# Crystals of space group P1, calculated effective electron mass, band gap and formation energy

Below are calculated values of the effective electron mass, band gap and formation energy for 13 crystals of space group P1. The method throughout was LDA, run in SIESTA. The mean atomic mass given in the table is simply taken from the formula of each crystal.

| crystal | electron mass (mₑ) | band gap (eV) | formation energy (eV/atom) | mean atomic mass (u) |
|---|---|---|---|---|
| Ga4In4As3P5 | 0.05 | 0.6 | -0.268 | 69.9 |
| Al3Ga4As7 | 0.07 | 1.2 | -0.400 | 63.2 |
| Ga6As3PN2 | 0.09 | 1.0 | -0.435 | 58.5 |
| YSc2InN4 | 0.27 | 0.6 | -1.866 | 43.7 |
| Mg4SiGe2SnN8 | 0.27 | 2.7 | -1.084 | 31.3 |
| YSc2GaN4 | 0.27 | 0.5 | -1.911 | 38.1 |
| Mg4Si2GeSnN8 | 0.31 | 3.0 | -1.261 | 28.5 |
| ScAl6GaN8 | 0.32 | 4.0 | -1.794 | 24.3 |
| SiGeSe2S2 | 0.51 | 1.3 | -0.474 | 53.8 |
| SiGe3Se4S4 | 0.52 | 1.3 | -0.402 | 57.5 |
| Si3GeSe4S4 | 0.63 | 1.7 | -0.538 | 50.1 |
| Sc2TaNbO8 | 1.40 | 2.7 | -3.635 | 41.0 |
| Nb2SbAsO8 | 2.00 | 1.7 | -2.363 | 42.5 |

Where the formation energy is higher, the mean atomic mass is mostly higher as well, though not in every case. It does not hold for Mg4Si2GeSnN8 against Nb2SbAsO8: formation energy -1.261 eV/atom against -2.363 eV/atom, but mean atomic mass 28.5 u against 42.5 u, so the mean atomic mass of Mg4Si2GeSnN8 is lower.

Another pair that goes against the trend is ScAl6GaN8 and Sc2TaNbO8. The formation energy of ScAl6GaN8 is higher (-1.794 eV/atom vs -3.635 eV/atom), but its mean atomic mass of 24.3 u is lower than the 41.0 u of Sc2TaNbO8. For formation energy, the extremes are Ga4In4As3P5 at -0.268 eV/atom and Sc2TaNbO8 at -3.635 eV/atom, the former being the highest and the latter the lowest in the set. Taking only the 4 crystals that contain scandium gives a mean formation energy of -2.301 eV/atom. The rest of the table gives -0.803 eV/atom. Band gaps calculated with LDA are usually smaller than measured ones.